**The elastic constant C44, elastic constant C12 and lattice parameter a of crystals with the Heusler structure that contain tin**

The table lists the elastic constant C44, elastic constant C12 and lattice parameter a of 15 crystals with the Heusler structure that contain tin. All values were calculated with MACE-MPA-0 in MACE.

\begin{tabular}{lrrr}
\hline
crystal & C44 (GPa) & C12 (GPa) & a (Å) \\
\hline
TiCo2Sn & 93 & 152 & 6.056 \\
MnNi2Sn & 94 & 138 & 6.067 \\
Ni2PdSn & 87 & 157 & 6.088 \\
Ni2MoSn & 76 & 214 & 6.102 \\
Ni2AgSn & 70 & 126 & 6.178 \\
MnRu2Sn & 113 & 156 & 6.250 \\
TiRu2Sn & 126 & 163 & 6.251 \\
HfRu2Sn & 122 & 163 & 6.407 \\
NiAu2Sn & 28 & 125 & 6.519 \\
AuPd2Sn & 38 & 119 & 6.530 \\
CoAu2Sn & 17 & 113 & 6.563 \\
LiAg2Sn & 38 & 57 & 6.651 \\
MnAg2Sn & 35 & 78 & 6.695 \\
Ag2AuSn & 27 & 80 & 6.790 \\
Li2LaSn & 33 & 24 & 7.003 \\
\hline
\end{tabular}

A higher elastic constant C44 usually means a higher elastic constant C12 in this table. The link is a tendency, not an exact one. Compare MnRu2Sn with Ni2MoSn. The elastic constant C44 of MnRu2Sn is higher, 113 GPa against 76 GPa. But the elastic constant C12 of MnRu2Sn is lower, 156 GPa against 214 GPa. Likewise, compare LiAg2Sn with NiAu2Sn. The elastic constant C44 of LiAg2Sn is 38 GPa, and that of NiAu2Sn is 28 GPa. The higher elastic constant C44 belongs to LiAg2Sn. The elastic constant C12 of LiAg2Sn is nevertheless lower, with 57 GPa against 125 GPa.